Calculated Debye temperature and bulk modulus: crystals that contain chlorine

The table below lists the Debye temperature and bulk modulus of 18 crystals that contain chlorine, calculated with PBE in VASP 6.6.1.

```
crystal	elastic Debye temperature (K)	bulk modulus (GPa)
Ba3CaCl8 (Pm-3m)	183	31.33
ZnSiCl6 (R-3)	271	30.65
Na3Ag2Cl5 (C2/m)	205	30.22
MgCdPCl (Pmm2)	228	30.17
CsHgCl3 (cubic perovskite)	159	27.97
CaCl2 (Pnnm)	258	22.45
TlCl (CsCl type)	117	22.26
Na2HCl (R-3m)	326	21.84
Li4I3Cl (Pm-3m)	214	21.35
Cs2LiLaCl6 (Fm-3m)	163	18.16
K3TlCl4 (Pm-3m)	178	17.13
Na4I3Cl (Pm-3m)	176	16.99
Cs2NaLaCl6 (Fm-3m)	169	16.64
Cs2BrCl (P4/mmm)	128	13.38
TlCl (zinc blende)	33	12.72
CsKICl (R3m)	125	11.09
CsKSnCl6 (F-43m)	124	10.09
ZnCl2 (I-42d)	149	7.28
```

In most cases, the crystals whose bulk modulus is higher are also those whose Debye temperature is higher. One exception is Ba3CaCl8, whose bulk modulus of 31.33 GPa is higher than the 21.84 GPa of Na2HCl, whilst its Debye temperature, 183 K, is lower than 326 K. The 3 crystals that contain thallium have a mean Debye temperature of 109 K, the others one of 192 K. A close bulk modulus does not mean a close Debye temperature. For TlCl (CsCl type), the bulk modulus is 22.26 GPa and the Debye temperature 117 K, for Na2HCl the bulk modulus is 21.84 GPa and the Debye temperature 326 K.